Below are calculated values for 7 crystals that contain oxygen. The table gives the density and maximum zone-centre phonon frequency without LO shift, computed with PBE+U+D3(BJ) in the unnamed plane-wave code.

<table>
<tr><th>crystal</th><th>structure</th><th>density (g/cm³)</th><th>max. phonon at Γ, no LO shift (cm⁻¹)</th></tr>
<tr><td>Na3AgO2</td><td>R-3m</td><td>3.0</td><td>491.09</td></tr>
<tr><td>ScInCu2O4</td><td>P-3m1</td><td>5.4</td><td>703.18</td></tr>
<tr><td>AlInCu2O4</td><td>P-3m1</td><td>5.8</td><td>723.90</td></tr>
<tr><td>GaInCu2O4</td><td>P-3m1</td><td>6.2</td><td>702.59</td></tr>
<tr><td>Cu3AgO2</td><td>R-3m</td><td>6.4</td><td>602.34</td></tr>
<tr><td>WMoO4</td><td>P-6m2</td><td>8.3</td><td>729.14</td></tr>
<tr><td>AgAu3O2</td><td>R-3m</td><td>11.4</td><td>550.33</td></tr>
</table>

The maximum zone-centre phonon frequency without LO shift ranges from 491.09 cm⁻¹ for Na3AgO2 to 729.14 cm⁻¹ for WMoO4. The data give no clear trend between the maximum zone-centre phonon frequency without LO shift and the density. Of the crystals in the table, 3 contain silver. They average 547.92 cm⁻¹ in maximum zone-centre phonon frequency without LO shift. The remaining crystals average 714.70 cm⁻¹.